Using PBE in CP2K 2026.2, the work function and density of states near the Fermi level were calculated for 10 sheets that contain sulfur, and the results are tabulated below. The crystal structures had been relaxed beforehand with PBE+D3(BJ).

```
crystal                   form  work function (eV)  DOS within 0.2 eV of the Fermi level (states/eV per atom)
Ta2CS2                2 layers                 5.5                                                       0.26
NbSbS4                2 layers                 5.6                                                       0.18
Ti4Te6SeS         single layer                 4.9                                                       0.43
Nb3Se2S4              2 layers                 5.9                                                       0.84
NbS2       parallel, S over Nb                 5.5                                                       0.58
NbVSnS6           single layer                 5.9                                                       0.38
HfNbS4                2 layers                 5.4                                                       0.41
Ta2SiS2               2 layers                 5.1                                                       0.34
Zr4Te6SeS         single layer                 4.9                                                       0.23
TiTaSe2S2             2 layers                 5.2                                                       0.44
```

Sorting by work function does not bring the density of states near the Fermi level into any clear order. Splitting the table, the 5 crystals that contain niobium give a mean work function of 5.7 eV, and the rest give 5.1 eV.